### Electron affinity, ionisation energy and band gap of films that contain indium

Calculated electron affinity, ionisation energy and band gap for 12 films that contain indium. Method: HSEsol. Code: VASP. Relaxation was done separately, with PBE.

| crystal | crystal structure | film | electron affinity (eV) | ionisation energy (eV) | band gap (eV) |
|---|---|---|---|---|---|
| In2O3(10-11) | R-3c | 9.2 Å | 5.67 | 7.8 | 2.15 |
| GaIn2N3(100) | I-4m2 | 6.9 Å | 4.66 | 6.1 | 1.42 |
| Al2InP3(11-20) | P3m1 | 6.0 Å | 4.78 | 6.0 | 1.26 |
| In2TeS(100) | Pmn2_1 | 4.3 Å | 4.29 | 6.0 | 1.73 |
| InCuSe2(110) | I-42d | 6.2 Å | 4.32 | 5.9 | 1.63 |
| InP(110) | zinc blende | 8.4 Å | 3.81 | 5.7 | 1.90 |
| Al3InSb2P2(010) | Cm | 8.4 Å | 3.95 | 5.7 | 1.71 |
| InTe(100) | I4/mcm | 4.3 Å | 4.29 | 5.4 | 1.12 |
| GaInSb2(11-20) | R3m | 4.5 Å | 3.72 | 5.3 | 1.59 |
| In2SbAs(100) | Pmn2_1 | 9.1 Å | 3.92 | 5.2 | 1.27 |
| In3SbP2(100) | I-4m2 | 8.8 Å | 3.94 | 5.2 | 1.22 |
| GaInSbAs(100) | Pmm2 | 19.7 Å | 4.27 | 5.0 | 0.73 |

Largest value of electron affinity is for In2O3(10-11) (5.67 eV). Smallest is for GaInSb2(11-20) (3.72 eV). Ionisation energy and electron affinity tend to rise together here. There are exceptions.

One case that does not fit: InP(110) against GaInSbAs(100). The ionisation energy of InP(110) is higher (5.7 eV against 5.0 eV). Its electron affinity is smaller (3.81 eV against 4.27 eV). 5 crystals contain antimony. Their mean electron affinity is 3.96 eV. The others average 4.55 eV.